For 13 crystals that contain nickel, mean nearest-neighbour distance, net spin moment per atom and density were calculated with rev-vdW-DF2, using VASP. The results are tabulated below. Atomic masses were taken from the formulas. They are not calculation output.

```
crystal             mean atomic mass (u)  mean nearest-neighbour distance (Å)  net moment per atom (μB)  density (g/cm³)
Ga2NiS4 (C2/m)                      46.6                                 2.29                     0.000            3.982
MnNi (Amm2)                         56.8                                 2.48                     0.000            8.603
NiH2O2 (C2/m)                       18.5                                 1.20                     0.000            4.035
V2NiO6 (C2/m)                       28.5                                 1.73                     0.222            3.931
NiPt3 (Cu3Au type)                 161.0                                 2.73                     0.250           18.650
TiNiCl6 (R3)                        39.9                                 2.35                     0.250            3.004
NiWO4 (Cmmm)                        51.1                                 1.94                     0.254            8.037
NiPbI4 (C2/m)                      128.9                                 2.86                     0.333            6.090
NiH2O2 (P3m1)                       18.5                                 1.18                     0.400            3.801
CdNi2Br6 (C2/m)                     78.8                                 2.57                     0.444            5.178
Li2Ni3F8 (R-3m)                     26.3                                 2.01                     0.462            3.858
NiCl2 (fluorite)                    43.2                                 2.62                     0.667            3.902
FeNi2Br6 (C2/m)                     72.5                                 2.55                     0.889            5.094
```

In most pairs of crystals, the one with the higher mean atomic mass also has the larger mean nearest-neighbour distance. Compare MnNi and NiCl2: mean atomic mass is 56.8 u and 43.2 u, mean nearest-neighbour distance is 2.48 Å and 2.62 Å. So MnNi has the higher mean atomic mass but the smaller mean nearest-neighbour distance.